Using UPET with PET-OMat-S, we calculated the distance to the site's neighbours and change in volume per atom of 8 point defects in crystals that contain sulfur. The table summarizes the values.

| crystal | crystal structure | defect | mean distance to neighbours (Å) | change in volume (%) |
|---|---|---|---|---|
| SnPbTeS | R3m | 25% Ga | 2.96 | -2.7 |
| Mg3TeS2 | P3m1 | Sb-doped, cell of 24 atoms | 2.94 | 1.8 |
| Zn2Cd2HgS5 | R3m | Te-doped, cell of 30 atoms | 2.71 | 2.4 |
| CdHgTeS | P3m1 | 25% V, +0.8% biaxial strain in the (0001) plane | 2.58 | -0.8 |
| Zn3Cd2Se2S3 | R3m | As-doped, cell of 30 atoms | 2.43 | 1.5 |
| Zn2SeS | P3m1 | 11.1% As, +3% biaxial strain in the (0001) plane | 2.38 | 0.1 |
| Zn5Se2S3 | Cm | 6.67% Ga | 2.36 | 0.5 |
| Al2CS | R3m | N-doped, cell of 64 atoms | 2.01 | -0.5 |

- In this table, the change in volume per atom and the distance to the site's neighbours show no clear relation to each other.
- At the upper end of the change in volume per atom values is Te-doped Zn2Cd2HgS5, with 2.4 %. At the lower end is SnPbTeS with 25% Ga, with -2.7 %.
- Taking the 4 crystals that contain zinc as one group, their mean change in volume per atom is 1.1 %. The remaining crystals have a mean of -0.6 %.